**Crystals of space group P-4m2: calculated volume per atom and density**

The table below lists the volume per atom and density of 8 crystals of space group P-4m2, calculated with PBE in VASP. Keep in mind that the mean atomic mass is taken from the formula and is not an output of the calculations.

\begin{tabular}{lrrr}
\hline
crystal & mean atomic mass (u) & volume per atom (Å³) & density (g/cm³) \\
\hline
GePb2C & 125 & 26.08 & 7.9 \\
La2MoSbS2 & 93 & 24.89 & 6.2 \\
Zn2TeS & 73 & 24.62 & 4.9 \\
Cr2PCl & 43 & 21.55 & 3.3 \\
ScInCdC2 & 59 & 17.34 & 5.7 \\
NaCuMoN2 & 42 & 14.77 & 4.7 \\
ZnCdO2 & 52 & 14.56 & 6.0 \\
HfCoNi & 99 & 13.61 & 12.0 \\
\hline
\end{tabular}

In this set, a higher density generally comes with a higher mean atomic mass, although the relation is not strict. The trend has exceptions. ZnCdO2 has a higher density than Zn2TeS (6.0 g/cm³ against 4.9 g/cm³), yet its mean atomic mass, 52 u, is lower than that of Zn2TeS, 73 u.

Although its atoms are heavier, Zn2TeS is the less dense of the two because they take up more room, 24.62 Å³ per atom against 14.56 Å³ for ZnCdO2. Cr2PCl and HfCoNi mark the lower and upper limits of the density, with 3.3 g/cm³ and 12.0 g/cm³ respectively.